## Crystals that contain sulfur and their effective electron mass and band gap

Here are 15 crystals that contain sulfur. The columns show effective electron mass and band gap. These are calculated values. The method is GLLB-SC, and the program is GPAW 26.7.0. Before these calculations, the structures were relaxed. The method for that step was PBEsol. The atomic mass values are not results of the calculations. They follow from the composition in the formula.

| crystal | structure | electron mass (mₑ) | mean atomic mass (u) | band gap (eV) |
|---|---|---|---|---|
| ZnCdHg2S4 | P3m1 | 0.11 | 88 | 1.2 |
| Zn5CdTe2S4 | Cm | 0.16 | 69 | 1.6 |
| Cd4TeSeS2 | I-42m | 0.12 | 90 | 1.6 |
| ZnHgSnSe2S2 | C2 | 0.17 | 87 | 1.8 |
| BeHgS2 | R3m | 0.19 | 68 | 1.9 |
| Zn6CdHgS8 | P3m1 | 0.24 | 60 | 1.9 |
| ZnCd3SeS3 | Cm | 0.16 | 72 | 2.2 |
| Mg2Zn2Te2SeS | Pm | 0.21 | 68 | 2.3 |
| BaPb2S3 | P-3m1 | 0.30 | 108 | 2.3 |
| HfSnS4 | I-4 | 0.62 | 71 | 2.9 |
| Mg5HgSe5S | Cm | 0.23 | 62 | 3.0 |
| SiGeS4 | I-4 | 0.83 | 38 | 3.9 |
| Mg3ZnSeS3 | Pmm2 | 0.28 | 39 | 4.8 |
| Mg3CdS4 | P-43m | 0.28 | 39 | 4.9 |
| ZnBeS2 | P-4m2 | 0.44 | 35 | 5.0 |

SiGeS4 has the largest effective electron mass in the table, at 0.83 mₑ. ZnCdHg2S4 has the smallest, at 0.11 mₑ. The effective electron mass tends to follow the band gap. Crystals whose band gap is larger mostly have an effective electron mass that is larger.

Not every pair fits. Mg3CdS4 has the larger band gap, 4.9 eV compared with 2.9 eV for HfSnS4. Its effective electron mass, 0.28 mₑ, is smaller than the 0.62 mₑ of HfSnS4. Mg5HgSe5S and BaPb2S3 likewise go against the tendency. The band gap of Mg5HgSe5S is 3.0 eV, and that of BaPb2S3 is 2.3 eV. The larger band gap belongs to Mg5HgSe5S. Even so, Mg5HgSe5S has the smaller effective electron mass. Its value is 0.23 mₑ, compared with 0.30 mₑ for BaPb2S3. The mean effective electron mass is 0.18 mₑ for the 6 crystals that contain cadmium. It is 0.36 mₑ for the remaining ones.